**The formation energy, volume per atom and band gap of crystals that contain carbon**

For 13 crystals that contain carbon, we calculated the formation energy, volume per atom and band gap with r2SCAN+D3(BJ) in VASP, and the results are listed in the table.

| crystal | structure | formation energy (eV/atom) | volume per atom (Å³) | band gap (eV) |
|---|---|---|---|---|
| Ti2CS2 | I4/mmm | −0.9459 | 17.46 | 0.0 |
| SiC | wurtzite | −0.3804 | 10.23 | 2.6 |
| ZnCdC2N4 | R-3m | −0.1001 | 11.80 | 2.7 |
| CdCN2 | R-3m | −0.0811 | 13.16 | 2.8 |
| Te2H3C4NO | P-1 | −0.0041 | 14.34 | 0.0 |
| H3C4S | P2_1/c | 0.0069 | 11.30 | 2.7 |
| TeH3C4 | P2_1/c | 0.1764 | 13.29 | 2.1 |
| CS2 | R-3c | 0.1866 | 25.99 | 3.1 |
| GeSn2C | P3m1 | 0.6421 | 21.76 | 0.0 |
| Se2C | rutile | 0.6798 | 30.62 | 2.5 |
| VBiC2 | P6_3mc | 0.8307 | 17.09 | 0.2 |
| Te2C | R-3c | 1.1229 | 34.56 | 1.2 |
| Te2C | Pbcn | 1.1233 | 34.89 | 1.0 |

If we sort the table by formation energy, Te2C (Pbcn) comes out on top with 1.1233 eV/atom and Ti2CS2 at the bottom with −0.9459 eV/atom. As a rule, the crystals with a larger volume per atom also have a higher formation energy, though the rule is not strict. The tendency does not hold everywhere. Take Ti2CS2 and H3C4S: Ti2CS2 has the larger volume per atom, 17.46 Å³ against 11.30 Å³, but its formation energy of −0.9459 eV/atom is lower than the 0.0069 eV/atom of H3C4S. The same thing happens for CS2 and VBiC2. Although CS2 has the larger volume per atom of the two (25.99 Å³ compared with 17.09 Å³), its formation energy (0.1866 eV/atom) is lower than that of VBiC2 (0.8307 eV/atom). If we split the table, the 3 crystals that contain sulfur average −0.2508 eV/atom in formation energy, and the rest average 0.4009 eV/atom.